**Exercise on films that contain cadmium: ionisation energy, electron affinity and minimum direct gap**

For this exercise we calculated the ionisation energy, electron affinity and minimum direct gap of 7 films that contain cadmium with PBEsol+D3, using SIESTA, and collected the results in the table. The structures used here were not relaxed with the same method: they had been relaxed with PBEsol beforehand.

| crystal | crystal structure | film | ionisation energy (eV) | electron affinity (eV) | minimum direct gap (eV) |
|---|---|---|---|---|---|
| MgCd3S4(010) | P2_1/m | 3.8 Å | 5.454 | 4.09 | 1.4 |
| ZnCd2SeS2(100) | I-4m2 | 8.1 Å | 5.784 | 4.04 | 1.7 |
| Cd5Te3Se2(100) | I-4m2 | 6.7 Å | 5.314 | 3.91 | 1.4 |
| Zn2CdSe2S(11-20) | P3m1 | 10.1 Å | 5.738 | 3.80 | 1.9 |
| MgZnCd2S4(010) | Cm | 8.0 Å | 6.323 | 3.78 | 2.5 |
| CdSe2O5(001) | C2/c | 5.2 Å | 6.539 | 3.34 | 3.2 |
| CaCdF4(100) | C2/m | 6.2 Å | 7.816 | 3.34 | 4.5 |

The 4 crystals that contain sulfur have a mean electron affinity of 3.93 eV, the others one of 3.53 eV. Crystals with a larger minimum direct gap mostly have a smaller electron affinity, although this is a tendency rather than a strict rule. A counterexample is found in ZnCd2SeS2(100) and Cd5Te3Se2(100): 1.7 eV against 1.4 eV in minimum direct gap, so ZnCd2SeS2(100) has the larger minimum direct gap, but 4.04 eV against 3.91 eV in electron affinity, so its electron affinity is larger.